**A table of work function and surface energy for films with (0001) faces**

Collected here are 11 films with (0001) faces together with their work function and surface energy, as calculated in VASP 6.6.1 with PBE.

```
crystal,crystal structure,film,work function (eV),surface energy (J/m²)
Ru3Re(0001),P6_3/mmc,4.3 Å,4.93,2.6
Ti3Se4(0001),P6_3/m,7.1 Å,4.62,0.7
ScAu3(0001),P6_3/mmc,12.0 Å,4.37,1.0
WSn2(0001),P6_222,10.0 Å,4.20,0.9
LiZn3(0001),P6_3/mmc,6.6 Å,4.18,0.8
LiAg2(0001),P-3m1,6.8 Å,4.17,0.6
WPb2(0001),P6_222,10.2 Å,4.13,0.4
Pb(0001),hcp,8.9 Å,4.08,0.4
NbSi2(0001),P6_222,8.8 Å,4.00,2.2
NbC(0001),P6_3/mmc,6.7 Å,3.51,1.6
Sc(0001),hcp,5.2 Å,3.34,1.2
```

In this table, the surface energy and the work function show no clear relation to each other.